Calculated volume per atom and density for crystals that contain arsenic

The values in this table are volume per atom and density for 8 crystals that contain arsenic, calculated in VASP at the PBEsol level. The mean atomic mass in the table is not a calculated result. It follows directly from the formula.

| crystal | mean atomic mass (u) | volume per atom (Å³) | density (g/cm³) |
|---|---|---|---|
| Na2ZnFeAs2 (P-4m2) | 52.8 | 18.810 | 4.665 |
| Al3BiAs2 (I-4m2) | 73.3 | 25.629 | 4.749 |
| Zn2AsBr (P2) | 71.4 | 22.454 | 5.280 |
| GaSb3As4 (P3m1) | 91.8 | 28.722 | 5.309 |
| Mg2In3As3 (P4mm) | 77.2 | 21.638 | 5.927 |
| GaInAsN (P3m1) | 68.4 | 18.624 | 6.096 |
| YScTa2Ga4As4 (C222) | 89.5 | 17.192 | 8.647 |
| MoAs (WC type) | 85.4 | 15.849 | 8.951 |

Of all the entries, GaSb3As4 comes out with the largest volume per atom (28.722 Å³) and MoAs with the smallest (15.849 Å³). The density and the volume per atom broadly run in opposite directions here. A higher density usually means a smaller volume per atom, though not in every case. An example that does not fit is GaSb3As4 against Na2ZnFeAs2: 5.309 g/cm³ against 4.665 g/cm³ in density, but 28.722 Å³ against 18.810 Å³ in volume per atom, so the volume per atom of GaSb3As4 is larger. Although the atoms of GaSb3As4 take up more room than those of Na2ZnFeAs2, GaSb3As4 is denser. This comes down to mass. The mean atomic mass is 91.8 u for GaSb3As4 and 52.8 u for Na2ZnFeAs2, and since density is mean atomic mass divided by volume per atom, the higher mass wins out. Na2ZnFeAs2 and Al3BiAs2 almost match in density (4.665 g/cm³, 4.749 g/cm³), and still the volume per atom separates them clearly (18.810 Å³, 25.629 Å³). These calculations do not show which of the crystals can be made in practice, and some are known only on paper.